For 10 crystals of three elements I calculated the band gaps with PBE0, running the calculations in VASP. The table lists the results. I took the crystal structures as relaxed with PBEsol and did not relax them again. Unlike the other columns, the mean atomic mass needs no calculation beyond the formula.

```
crystal      structure  mean atomic mass (u)  band gap (eV)
Pb2TeSe             Cm                   155            1.4
HfNiSi    half-Heusler                    88            1.6
ScPtSb    half-Heusler                   121            1.7
Ca3SbN           Pm-3m                    51            1.8
Mg3Cd3P4         P-42m                    53            1.9
K3AuO            Pm-3m                    66            2.2
Ag3AsS3            R3c                    71            2.4
ScInO3            C2/m                    42            5.3
CdTiO3             R-3                    42            5.4
LuScO3             R3m                    54            5.5
```

The band gap is largest for LuScO3, at 5.5 eV, and smallest for Pb2TeSe, at 1.4 eV. Crystals with a higher mean atomic mass mostly have a smaller band gap.

Against this tendency, the band gap of Ag3AsS3 (2.4 eV) is larger than that of Ca3SbN (1.8 eV), although Ag3AsS3 has a higher mean atomic mass (71 u against 51 u). For Mg3Cd3P4 I get a mean atomic mass of 53 u and for LuScO3 one of 54 u, nearly the same. The band gap, however, is 1.9 eV for Mg3Cd3P4 and 5.5 eV for LuScO3.